This data set holds 6 crystals of space group P3m1 that contain germanium with their estimated Vickers hardness and lattice parameter a, all calculated with PBE using GPAW.

| crystal | estimated Vickers hardness (GPa) | a (Å) |
|---|---|---|
| SiGe2 | 7.9 | 3.987 |
| Si7Ge5 | 8.4 | 3.937 |
| GeSn | 3.8 | 4.376 |
| SiGe | 8.3 | 3.962 |
| Si3Ge | 8.8 | 3.903 |
| Si2Ge3Sn | 6.3 | 4.103 |

Without exception, the crystal placed first by lattice parameter a was placed last by estimated Vickers hardness, and so on through the table.